### Table of calculated maximum gap near the Fermi level, change in volume per atom and distance to the site's neighbours for aluminium-doped crystals that contain germanium

We calculated the maximum gap near the Fermi level, change in volume per atom and distance to the site's neighbours of 16 aluminium-doped crystals that contain germanium using PBE as implemented in GPAW, and the results are collected in the following table.

| crystal | crystal structure | defect | max. gap near the Fermi level (eV) | change in volume (%) | mean distance to neighbours (Å) |
|---|---|---|---|---|---|
| Si5Ge7 | P3m1 | Al-doped, cell of 36 atoms | 0.230 | 0.59 | 2.477 |
| SiGe | wurtzite | Al-doped, cell of 36 atoms | 0.278 | 0.54 | 2.471 |
| Si3Ge7 | R3m | Al-doped, cell of 40 atoms | 0.285 | 0.57 | 2.477 |
| Si5Ge | P2/m | Al-doped, cell of 24 atoms | 0.339 | 0.55 | 2.444 |
| Si7Ge | P-43m | Al-doped, cell of 64 atoms | 0.405 | 0.19 | 2.432 |
| Si7Ge5 | P3m1 | Al-doped, cell of 36 atoms | 0.521 | 0.71 | 2.470 |
| Si4Ge | Cm | Al-doped, cell of 30 atoms | 0.579 | 0.87 | 2.456 |
| TiPtGe | half-Heusler | Al-doped, cell of 24 atoms | 0.787 | 0.31 | 2.585 |
| GeSnO4 | Cmmm | Al-doped, cell of 24 atoms | 1.179 | -0.02 | 1.954 |
| ZrTiGe2O8 | Immm | Al-doped, cell of 36 atoms | 1.508 | -0.14 | 1.959 |
| ZnGeO3 | R-3 | Al-doped, cell of 40 atoms | 2.235 | -0.63 | 1.939 |
| KAgGeF6 | F-43m | Al-doped, cell of 36 atoms | 2.619 | -4.31 | 1.864 |
| Si3Ge3N8 | Pm | Al-doped, cell of 28 atoms | 3.107 | 0.16 | 1.841 |
| GeO2 | P4_12_12 | Al-doped, cell of 24 atoms | 3.128 | 2.33 | 1.770 |
| SiGeO4 | I-4 | Al-doped, cell of 30 atoms | 4.239 | 3.29 | 1.764 |
| BaGeF6 | R-3m | Al-doped, +1.6% biaxial strain in the (0001) plane, cell of 32 atoms | 5.546 | 0.01 | 1.833 |

The change in volume per atom is largest for Al-doped SiGeO4 (3.29 %) and smallest for Al-doped KAgGeF6 (-4.31 %). Comparing the change in volume per atom with the maximum gap near the Fermi level, we find no clear trend in this table.